Crystals that contain iridium: volume per atom and density

The table lists the volume per atom and density of 20 crystals that contain iridium, calculated with LDA in VASP.

```
crystal        structure  volume per atom (Å³)  density (g/cm³)
NiIr2Si6           P-3m1                  14.4              7.8
LaIrSi3             I4mm                  17.6              7.8
Mn2CoIrSi2        Pmc2_1                  12.0              9.7
NbIrS             Pmn2_1                  17.6             10.0
TiIr3O8             P2/m                  10.4             10.0
AlCu6Ir             R-3m                  11.8             10.6
Ir3RuO8             C2/m                  10.3             10.8
ScIrSb             P-62m                  18.3             10.8
TiVIrMo            F-43m                  13.9             11.6
Mn3PdIrMo3            Pm                  13.1             11.9
InIrBi      half-Heusler                  22.4             12.8
Ir3RuSi3Ge            R3                  13.3             13.0
IrSn              P6/mmm                  19.4             13.3
Mn3Ir           P6_3/mmc                  11.1             13.4
IrSi               P2_13                  13.1             13.9
IrRu3               Pmm2                  13.3             15.5
TaAgIrMo            Pmm2                  15.3             15.6
LaCe2Ir9             R3m                  17.5             17.0
Ta2CuIr           I4/mmm                  14.8             17.3
Ir3Ge             I4/mcm                  14.1             19.2
```

The density is almost equal for InIrBi (12.8 g/cm³) and Ir3RuSi3Ge (13.0 g/cm³), whereas the volume per atom is 22.4 Å³ and 13.3 Å³, respectively. In this table, the density and the volume per atom show no clear relation. The relation used here is density = mean atomic mass / volume per atom. With u and Å³ as units, the result times 1.6605 is the density in g/cm³. These calculations do not establish that every crystal considered here can be made. Some are known only on paper.